Calculations with TPSS, performed in VASP 6.6.1, yield the minimum direct gap, ionisation energy and electron affinity of the 12 films that contain oxygen listed below. The structures used here are those obtained earlier by relaxation with r2SCAN.

| crystal | crystal structure | film | minimum direct gap (eV) | ionisation energy (eV) | electron affinity (eV) |
|---|---|---|---|---|---|
| SiO2(0001) | P3_221 | 9.1 Å | 4.13 | 8.4 | 4.3 |
| GeO2(0001) | P3_221 | 7.6 Å | 3.15 | 8.2 | 5.1 |
| CsReO4(001) | I4_1/amd | 14.7 Å | 4.33 | 7.4 | 3.1 |
| GeSnO4(010) | Cmmm | 10.0 Å | 1.22 | 7.2 | 6.0 |
| BeO(001) | P4_2/mnm | 8.1 Å | 5.65 | 7.0 | 1.3 |
| In2O3(0001) | R-3c | 9.7 Å | 1.53 | 6.3 | 4.7 |
| SrCaTi2O6(100) | I-42m | 10.8 Å | 2.67 | 6.2 | 3.6 |
| ZnO(110) | zinc blende | 9.7 Å | 1.22 | 5.8 | 4.6 |
| Hf2N2O(101) | I4/mmm | 7.4 Å | 3.12 | 4.9 | 2.3 |
| LiInO2(110) | I4_1/amd | 4.6 Å | 1.49 | 4.9 | 3.7 |
| CuBiSeO(100) | P4/nmm | 7.8 Å | 0.58 | 4.2 | 3.6 |
| RbO(100) | Immm | 4.2 Å | 1.04 | 1.8 | 0.8 |

Of all crystals listed, BeO(001) has the largest minimum direct gap (5.65 eV) and CuBiSeO(100) the smallest (0.58 eV). A larger minimum direct gap goes, as a rule, with a higher ionisation energy. A counterexample is provided by Hf2N2O(101) and GeSnO4(010). The minimum direct gap is 3.12 eV for Hf2N2O(101) and 1.22 eV for GeSnO4(010), so that of Hf2N2O(101) is larger. The ionisation energy is 4.9 eV for Hf2N2O(101) and 7.2 eV for GeSnO4(010), so that of Hf2N2O(101) is lower. Although the minimum direct gap of GeO2(0001) (3.15 eV) is close to that of Hf2N2O(101) (3.12 eV), their ionisation energy differs markedly: 8.2 eV against 4.9 eV.